Here are 8 crystals that contain lithium. The columns show mean nearest-neighbour distance, density and Fermi velocity. These are calculated values. The method is PBE+D3, and the program is GPAW. The atomic mass values are not results of the calculations. They follow from the composition in the formula.

| crystal | structure | mean nearest-neighbour distance (Å) | density (g/cm³) | mean Fermi velocity (×10⁵ m/s) | mean atomic mass (u) |
|---|---|---|---|---|---|
| Li2H | CdI2 type | 1.9802 | 0.8 | 6.8 | 5 |
| LiMg2Ga | Heusler | 2.8692 | 2.9 | 6.8 | 31 |
| LiMg2Zn | Heusler | 2.8325 | 2.9 | 10.8 | 30 |
| LiMg2Tl | Heusler | 2.9989 | 5.2 | 7.3 | 65 |
| Li2CdPb | Heusler | 2.9324 | 7.1 | 10.5 | 83 |
| LiAg2 | P-3m1 | 2.7007 | 7.7 | 11.1 | 74 |
| LiPb | CsCl type | 3.0474 | 8.2 | 14.2 | 107 |
| LiHg | CsCl type | 2.8416 | 9.8 | 12.1 | 104 |

3 of the crystals contain magnesium. Their mean Fermi velocity is 8.3 ×10⁵ m/s. For the others it is 10.9 ×10⁵ m/s. A higher density mostly goes with a higher Fermi velocity. The link is not strict. Not every pair fits. LiMg2Tl has the higher density, 5.2 g/cm³ compared with 2.9 g/cm³ for LiMg2Zn. Its Fermi velocity, 7.3 ×10⁵ m/s, is lower than the 10.8 ×10⁵ m/s of LiMg2Zn.